We calculated the volume per atom and net spin moment per atom of 13 crystals of space group P-6m2. The method was PBEsol, and the program was VASP. The mean atomic mass in the table comes from the formula alone. No calculation was needed for it.

| crystal | volume per atom (Å³) | mean atomic mass (u) | net moment per atom (μB) |
|---|---|---|---|
| Ti3CrN4 | 9.1 | 31 | 0.16 |
| Mn4AlInC2 | 11.4 | 48 | 0.88 |
| YFeNi3Cu | 13.5 | 64 | 0.54 |
| Co3NiCu3Ag | 11.6 | 67 | 0.66 |
| CoNi2Ru | 11.3 | 69 | 0.65 |
| Cr3Fe3Sn2 | 13.6 | 70 | 0.85 |
| CoNi2Pd | 11.6 | 71 | 0.84 |
| Ni2Pd | 12.0 | 75 | 0.54 |
| CoPd | 12.7 | 83 | 1.03 |
| Eu2CuAgP2 | 19.7 | 90 | 2.34 |
| Fe2SnPb | 18.0 | 109 | 0.95 |
| Ta3Mn3Sn2 | 16.2 | 118 | 0.62 |
| YFeNiPt3 | 16.2 | 131 | 0.45 |

Crystals with a higher mean atomic mass tend to have a larger volume per atom. The trend is not strict. CoNi2Pd and YFeNi3Cu run against this trend. CoNi2Pd has the higher mean atomic mass (71 u against 64 u). Yet its volume per atom is smaller, at 11.6 Å³ against 13.5 Å³. Of all crystals listed, Eu2CuAgP2 has the largest volume per atom (19.7 Å³). Ti3CrN4 has the smallest volume per atom (9.1 Å³). The mean volume per atom is 15.9 Å³ for the 3 crystals that contain tin. It is 12.9 Å³ for all other crystals listed.